### Point defects in crystals that contain nitrogen: maximum atomic spin moment and gap between filled and empty levels from calculation

Using Quantum ESPRESSO, the maximum atomic spin moment and gap between filled and empty levels of the 10 point defects in crystals that contain nitrogen collected in this table were computed with LDA. The geometries used here come from an earlier relaxation with PBE.

| crystal | crystal structure | defect | max. spin moment of an atom (μB) | gap between filled and empty levels (eV) |
|---|---|---|---|---|
| AlN | P6_3/mmc | C-doped, cell of 32 atoms | 0.3 | 0.000 |
| ScAl2Ga3N6 | P31m | 16.7% Pb | 0.1 | 0.000 |
| GaAlN2 | P3m1 | Ga interstitial, cell of 37 atoms | 0.1 | 0.068 |
| Si2GeN4 | Pm | 12.5% C | 0.4 | 0.000 |
| YScAl4N6 | Cm | 8.33% C | 0.4 | 0.016 |
| AlB2N3 | Cm | N vacancy (next to 2 B), cell of 29 atoms | 0.1 | 0.285 |
| SiGeN2O | Cm | Si vacancy, cell of 29 atoms | 0.6 | 0.174 |
| YAl3Ga2N6 | Cm | Al vacancy (site 3 of 3), cell of 35 atoms | 0.5 | 0.018 |
| Si3N4 | I-43d | N vacancy, cell of 27 atoms | 0.0 | 0.000 |
| LiSi2N3 | Cmc2_1 | Sb-doped, cell of 36 atoms | 0.2 | 0.159 |

Comparing the gap between filled and empty levels with the maximum atomic spin moment across the table reveals no systematic trend.